# Computed minimum direct gaps of crystals that contain caesium

The data cover 10 crystals that contain caesium. Their minimum direct gaps were computed in FLEUR MaX-R8.1 at the PBE level. A prior relaxation with PBEsol provided the structures for these calculations. The mean atomic mass follows directly from the formula of each crystal.

| crystal | structure | mean atomic mass (u) | minimum direct gap (eV) |
|---|---|---|---|
| CsNa2CuSe2 | P4mm | 67 | 0.5 |
| CsHgBr3 | P6_3mc | 115 | 1.7 |
| Cs2CuBiCl6 | Fm-3m | 75 | 1.8 |
| Cs2AlCuCl6 | P-3m1 | 57 | 2.3 |
| Cs2LiScCl6 | R-3m | 53 | 3.9 |
| Cs2NaBr3 | P-3m1 | 88 | 4.1 |
| Cs2IBr | Heusler | 118 | 4.3 |
| CsSrBr3 | cubic perovskite | 92 | 4.5 |
| CsKCl2 | R-3m | 61 | 5.1 |
| Cs2NaYF6 | Fm-3m | 49 | 7.3 |

No clear link between the minimum direct gap and the mean atomic mass appears in these data. Among these crystals, the minimum direct gap is largest for Cs2NaYF6 (7.3 eV). It is smallest for CsNa2CuSe2 (0.5 eV). The mean minimum direct gap is 1.5 eV for the 3 crystals that contain copper. It is 4.4 eV for the remaining crystals.